# Calculated bulk modulus and elastic constant C44 of crystals that contain molybdenum

What follows is a table of 15 crystals that contain molybdenum together with their bulk modulus and elastic constant C44, each value calculated with SevenNet-l3i5 in SevenNet 0.13.0.

| crystal | bulk modulus (GPa) | C44 (GPa) |
|---|---|---|
| SrCaWMoO8 (I-4) | 65.6 | 24.1 |
| TiTaMo6 (P4/mmm) | 222.8 | 30.7 |
| TiMoN (I4_1md) | 224.4 | 73.5 |
| Ti3Al2Mo3C4 (P3m1) | 189.4 | 76.9 |
| MoO3 (P6/mmm) | 139.1 | 44.8 |
| AlFe2Mo (Heusler) | 232.3 | 78.0 |
| Mo4SeS7 (R3m) | 67.2 | 8.1 |
| WMoC (I-4m2) | 235.8 | 63.2 |
| Ta2Mo3C5 (P-6m2) | 286.5 | 144.1 |
| TiMoN2 (R-3m) | 349.7 | 104.9 |
| Rb4MoS4 (P-43m) | 8.3 | 3.5 |
| ZrMoS8 (P422) | 51.4 | 25.0 |
| AlRu2Mo (Heusler) | 253.3 | 86.5 |
| Al10WMo (P312) | 129.6 | 36.5 |
| TiCoAuMo (P4mm) | 162.1 | 64.5 |

As a broad tendency, the crystals with a higher elastic constant C44 are also the ones with a higher bulk modulus, though not in every case. The tendency does not hold for Ti3Al2Mo3C4 and WMoC. Here the crystal with the higher elastic constant C44 is Ti3Al2Mo3C4 (76.9 GPa against 63.2 GPa), but the bulk modulus of Ti3Al2Mo3C4 (189.4 GPa) is lower than that of WMoC (235.8 GPa). Among all entries, TiMoN2 shows the highest bulk modulus and Rb4MoS4 the lowest bulk modulus, with values of 349.7 GPa and 8.3 GPa respectively. If the crystals that contain sulfur are taken separately, their 3 values of bulk modulus average 42.3 GPa, whereas the others average 207.6 GPa.